The numbers in this table are calculated, not measured: mean nearest-neighbour distance and formation energy for 20 crystals that contain indium, from PET-OMAD-S runs in UPET 0.3.1.

| crystal | structure | mean nearest-neighbour distance (Å) | formation energy (eV/atom) |
|---|---|---|---|
| InTe | rock salt | 3.0735 | −0.2972 |
| Li2InSb | P4/mmm | 2.9420 | −0.3582 |
| AlIn | rock salt | 2.8568 | 0.3019 |
| ScAl2InSb4 | Pmm2 | 2.7115 | −0.1431 |
| In6SbAs4P | R3 | 2.6169 | −0.1654 |
| GaIn4Sb3P2 | Cm | 2.5603 | −0.1195 |
| Al3Ga2In3As8 | Pm | 2.4915 | −0.3002 |
| AlGaIn2P4 | Pm | 2.4011 | −0.3309 |
| Al3Ga6InSb2P12 | C2 | 2.3779 | −0.2397 |
| In4B2Sb2AsP3 | Cm | 2.3696 | 0.0651 |
| Sc4In3N7 | R-3m | 2.2582 | −1.1014 |
| GaIn2N3 | P-3m1 | 2.2349 | 0.0889 |
| In4AsN3 | Cm | 2.2291 | 0.1183 |
| In2BAsP2 | Imm2 | 2.1878 | −0.0707 |
| Ga3InN4 | I4/mmm | 2.1094 | −0.0265 |
| Y3Ga2InN6 | P3m1 | 2.0859 | −0.8940 |
| YSc2Al2InN6 | P1 | 1.9765 | −1.3508 |
| GaInBN3 | P3m1 | 1.7843 | −0.1511 |
| AlInBN3 | P3m1 | 1.7594 | −0.4609 |
| InB3P2N2 | Cm | 1.6847 | −0.0899 |

Knowing the mean nearest-neighbour distance here doesn't tell you much about the formation energy.